For a first look at crystals that contain aluminium, the table shows the volume per atom and density of 14 of them, as calculated with PET-OMat-S in UPET 0.3.1. One column is different from the rest: the mean atomic mass follows from the formula and is not a calculated result.

| crystal | structure | volume per atom (Å³) | mean atomic mass (u) | density (g/cm³) |
|---|---|---|---|---|
| AlGa2InSb4 | P222 | 25.24 | 96.04 | 6.32 |
| AlIn2Sb2As | Imm2 | 31.72 | 95.84 | 5.02 |
| Nb2Al3Cu | P6_3/mmc | 15.31 | 55.05 | 5.97 |
| AlIn3N4 | Pc | 14.53 | 53.43 | 6.11 |
| TiAl2Rh | Pmc2_1 | 15.02 | 51.19 | 5.66 |
| Al3CoAg | P3m1 | 15.60 | 49.55 | 5.27 |
| AlCo2SiGe | P3m1 | 13.06 | 49.11 | 6.25 |
| Ti4Al4NiCu3 | Pm | 14.55 | 45.73 | 5.22 |
| Al4CoCu3 | P3m1 | 13.60 | 44.69 | 5.45 |
| AlBAsN | Pmm2 | 12.50 | 31.68 | 4.21 |
| SrCaAl2O6 | P4/mmm | 10.95 | 27.77 | 4.21 |
| ScAl2N3 | Immm | 9.57 | 23.49 | 4.08 |
| Al5BPN5 | P3m1 | 10.94 | 20.56 | 3.12 |
| AlB5N6 | P3m1 | 6.71 | 13.76 | 3.40 |

The highest density belongs to AlGa2InSb4 (6.32 g/cm³), and the lowest to Al5BPN5 (3.12 g/cm³). As a general tendency, the mean atomic mass is higher where the density is higher.

The trend is not followed by AlCo2SiGe and AlIn2Sb2As. The density of AlCo2SiGe is higher (6.25 g/cm³, against 5.02 g/cm³ for AlIn2Sb2As), while the mean atomic mass of AlCo2SiGe, at 49.11 u, is lower than the 95.84 u of AlIn2Sb2As. Although its atoms are heavier, AlIn2Sb2As is less dense than AlCo2SiGe. The reason is the volume per atom: 31.72 Å³ for AlIn2Sb2As against 13.06 Å³ for AlCo2SiGe. Since density is mean atomic mass over volume per atom, that is all there is to it.